Yttrium vacancies: calculated maximum shift of a host atom, outward shift of the neighbours and density of states near the Fermi level

Calculations with PBE in GPAW supply the maximum shift of a host atom, outward shift of the neighbours and density of states near the Fermi level of the 6 yttrium vacancies gathered in the following table.

```
crystal	crystal structure	defect	max. shift of a host atom (Å)	mean outward shift of neighbours (Å)	DOS within 0.4 eV of the Fermi level (states/eV per atom)
YGa2	P6/mmm	Y vacancy, cell of 23 atoms	0.038	0.00	0.50
YB4	P4/mbm	Y vacancy, cell of 39 atoms	0.084	0.00	0.14
YGa5Co	P4/mmm	Y vacancy, cell of 27 atoms	0.164	-0.13	0.39
Y10Si3Ge3	P-62m	Y vacancy (next to 3 Ge), cell of 31 atoms	0.205	0.10	0.69
LiYGa4	P-6m2	Y vacancy, cell of 35 atoms	0.252	-0.12	0.22
Y2C2IBr	–	Y vacancy (site 1 of 2), sheet, cell of 23 atoms	0.199	0.10	0.22
```

No clear connection between the outward shift of the neighbours and the density of states near the Fermi level appears in these data. At the top of the range in density of states near the Fermi level stands the Y vacancy in Y10Si3Ge3 with 0.69 states/eV per atom, while the Y vacancy in YB4, with 0.14 states/eV per atom, sits at the bottom.